We used CP2K 2026.2 with rev-vdW-DF2 to calculate the work function, mean nearest-neighbour distance and surface energy of 9 films with (001) faces. The table shows the values.

```
crystal	crystal structure	film	work function (eV)	mean nearest-neighbour distance (Å)	surface energy (J/m²)
CuAgAu2Sn2(001)	Immm	6.8 Å	4.5	2.82	0.7
ScN(001)	rock salt	13.6 Å	3.8	2.21	1.5
IrGe(001)	Pnma	6.3 Å	5.0	2.49	1.6
Zr2HfN3(001)	I4/mmm	6.9 Å	2.5	2.23	1.9
RuGe(001)	P2_13	12.2 Å	4.9	2.48	1.9
HfTa2C3(001)	I4/mmm	6.7 Å	3.8	2.18	2.1
WSi2(001)	I4/mmm	3.9 Å	4.7	2.55	2.6
VPt2(001)	Immm	16.8 Å	5.5	2.69	2.6
HfTiN2(001)	Pmmn	12.5 Å	3.7	2.13	3.2
```

Of all entries, VPt2(001) has the largest work function (5.5 eV). Zr2HfN3(001) has the smallest (2.5 eV). The mean nearest-neighbour distance tends to be larger in crystals whose work function is larger. Compare IrGe(001) and CuAgAu2Sn2(001). The work function is 5.0 eV for IrGe(001) and 4.5 eV for CuAgAu2Sn2(001). The mean nearest-neighbour distance of IrGe(001), 2.49 Å, is nevertheless smaller than that of CuAgAu2Sn2(001), 2.82 Å. HfTa2C3(001) and Zr2HfN3(001) likewise depart from the trend. Of the two, HfTa2C3(001) has the larger work function (3.8 eV and 2.5 eV). The mean nearest-neighbour distance of HfTa2C3(001) (2.18 Å) is nonetheless smaller than that of Zr2HfN3(001) (2.23 Å). For the 3 crystals that contain hafnium, the mean work function is 3.3 eV, against 4.7 eV for the rest.